# Data brief on crystals of two elements: densities

For 9 crystals of two elements, I give the densities below. These are calculated values, obtained with optB88-vdW as implemented in SIESTA. Mean atomic masses come from the chemical formulas and are not part of the computed results.

```
crystal    structure  density (g/cm³)  mean atomic mass (u)
Sr3As2          Fdd2            3.730                  82.5
GaP      zinc blende            3.921                  50.3
NaSb       NiAs type            4.090                  72.4
KAs2     cubic Laves            4.160                  63.0
ZrBr3       P6_3/mcm            4.465                  82.7
CdS          WC type            5.591                  72.2
YSb        rock salt            5.883                 105.3
Ta3W5           Pmmm           18.052                 182.8
NiPt3     Cu3Au type           18.225                 161.0
```

On the whole, the mean atomic mass follows the density: a higher density mostly comes with a higher mean atomic mass. I note an exception in KAs2 and Sr3As2. The density is 4.160 g/cm³ for KAs2 and 3.730 g/cm³ for Sr3As2, and the mean atomic mass is 63.0 u and 82.5 u, so the mean atomic mass of KAs2 is lower. Although its atoms are heavier, Sr3As2 is less dense than KAs2 because they take up more room: 36.74 Å³ per atom against 25.14 Å³. Density is mean atomic mass over volume per atom, so this accounts for the difference. For density, the range runs from 3.730 g/cm³ for Sr3As2 up to 18.225 g/cm³ for NiPt3.